### Calculated Fermi velocity and c-axis phonon-limited resistivity at 300 K of crystals of two elements

The table gives Fermi velocity and c-axis phonon-limited resistivity at 300 K for 12 crystals of two elements, calculated with r2SCAN in the unnamed code.

| crystal | structure | mean Fermi velocity (×10⁵ m/s) | c-axis phonon-limited resistivity at 300 K (μΩ cm) |
|---|---|---|---|
| Cu3Ag | I4/mmm | 11.5 | 2.1 |
| InAg3 | P-3m1 | 11.3 | 5.7 |
| ZnPd | P4/mmm | 11.2 | 2.7 |
| KAu2 | P6/mmm | 10.6 | 160.7 |
| Cu3Si | I4/mmm | 9.5 | 6.9 |
| CuPt | WC type | 7.9 | 7.5 |
| IrRu | R-3m | 7.2 | 6.9 |
| ScAg2 | I4/mmm | 5.5 | 9.6 |
| VSi2 | I4/mmm | 5.4 | 12.9 |
| Nb2W | I4/mmm | 5.4 | 15.4 |
| NbNi3 | I4/mmm | 4.2 | 16.6 |
| Pt2Rh | I4/mmm | 3.7 | 12.0 |

The lowest Fermi velocity is that of Pt2Rh, 3.7 ×10⁵ m/s. The highest is that of Cu3Ag, 11.5 ×10⁵ m/s. As a rule, though with exceptions, a crystal with a higher c-axis phonon-limited resistivity at 300 K here has a lower Fermi velocity. One exception: KAu2 has a higher c-axis phonon-limited resistivity at 300 K than ScAg2, 160.7 μΩ cm against 9.6 μΩ cm, but a higher Fermi velocity, 10.6 ×10⁵ m/s against 5.5 ×10⁵ m/s. Likewise for Nb2W and Pt2Rh. The c-axis phonon-limited resistivity at 300 K of Nb2W is higher (15.4 μΩ cm against 12.0 μΩ cm), but its Fermi velocity is higher (5.4 ×10⁵ m/s against 3.7 ×10⁵ m/s).